## Films with (0001) faces: mean nearest-neighbour distance, density of states near the Fermi level and surface energy

The data cover 6 films with (0001) faces. Their mean nearest-neighbour distance, density of states near the Fermi level and surface energy were computed in SIESTA 5.4.2 at the WC level.

```
crystal       crystal structure    film  mean nearest-neighbour distance (Å)  DOS within 0.2 eV of the Fermi level (states/eV per atom)  surface energy (J/m²)
Fe3Ni2(0001)               R-3m   8.1 Å                                2.322                                                        1.3                  2.898
CoNi2(0001)               P-3m1  12.0 Å                                2.425                                                        1.3                  2.461
Ti2O3(0001)                R-3c   9.3 Å                                1.925                                                        1.0                  1.967
Pb(0001)                    hcp  11.7 Å                                3.431                                                        0.6                  0.390
Li3Ag(0001)            P6_3/mmc   7.0 Å                                2.753                                                        0.5                  0.797
Ag3Sn(0001)            P6_3/mmc   9.5 Å                                2.932                                                        0.3                  0.850
```

In most cases, the crystal with the higher surface energy has the smaller mean nearest-neighbour distance. Some pairs break this pattern. Fe3Ni2(0001) and Ti2O3(0001) go against this tendency. Fe3Ni2(0001) has the higher surface energy of the two (2.898 J/m² against 1.967 J/m²). Yet its mean nearest-neighbour distance is larger (2.322 Å against 1.925 Å). Pb(0001) has the largest mean nearest-neighbour distance, with 3.431 Å. Ti2O3(0001) has the smallest, with 1.925 Å.